### Crystals that contain yttrium compared by elastic constant C44, shear modulus and formation energy

For 11 crystals that contain yttrium we calculated the elastic constant C44, shear modulus and formation energy with PBEsol, using VASP. The results are collected in the table below.

\begin{tabular}{lrrr}
\hline
crystal & C44 (GPa) & shear modulus (GPa) & formation energy (eV/atom) \\
\hline
Y2CoAgBi2 (R3m) & 46.8 & 41 & -0.526 \\
Y3Si2I (P-3m1) & 39.7 & 26 & -0.899 \\
YScGa2N4 (R-3m) & 70.3 & 73 & -0.991 \\
YPbPS (P4/mmm) & 24.4 & 43 & -1.067 \\
Y2ScAlN4 (P-42m) & 52.3 & 35 & -1.457 \\
YScN2 (P-4m2) & 56.7 & 35 & -1.627 \\
Y2Se2S (P-6m2) & 10.2 & 15 & -1.696 \\
YTaGe2O8 (I-4m2) & 79.1 & 84 & -2.486 \\
YGaO3 (P3m1) & 61.7 & 43 & -2.636 \\
YAlO3 (R32) & 75.8 & 78 & -3.224 \\
YScO3 (R-3) & 73.1 & 70 & -3.626 \\
\hline
\end{tabular}

The shear modulus spans a range from 15 GPa for Y2Se2S up to 84 GPa for YTaGe2O8. Sorting by elastic constant C44 and by shear modulus gives broadly similar orders, since crystals with a higher elastic constant C44 tend to have a higher shear modulus. When Y2ScAlN4 and YPbPS are compared, the tendency is reversed: Y2ScAlN4 has the higher elastic constant C44, 52.3 GPa against 24.4 GPa, yet its shear modulus is lower, 35 GPa against 43 GPa. Splitting the table by whether the crystals contain oxygen gives a mean shear modulus of 69 GPa for those 4 crystals and 38 GPa for the rest.